This table presents the band gaps of 6 crystals that contain selenium. The values were computed with HSE06+D3(BJ) using VASP 6.6.1. The atomic positions and cell shapes had been optimized beforehand with r2SCAN+D3(BJ). Unlike the other columns, the mean atomic mass is determined by the formula alone and was not calculated.

```
crystal,structure,mean atomic mass (u),band gap (eV)
AlSe,R3m,53.0,1.88
In2SeS,R3m,85.2,1.43
InSe,C2/m,96.9,1.67
Hf3TiSe8,P-3m1,101.3,0.76
Ta2WSe4S2,P3m1,102.9,0.00
TaSe2,CdI2 type,113.0,0.00
```

As a rule, those crystals whose band gap is larger have a mean atomic mass that is lower. Not every pair follows the trend. InSe, whose band gap is larger than that of In2SeS (1.67 eV versus 1.43 eV), has a mean atomic mass of 96.9 u, which is higher than the 85.2 u found for In2SeS.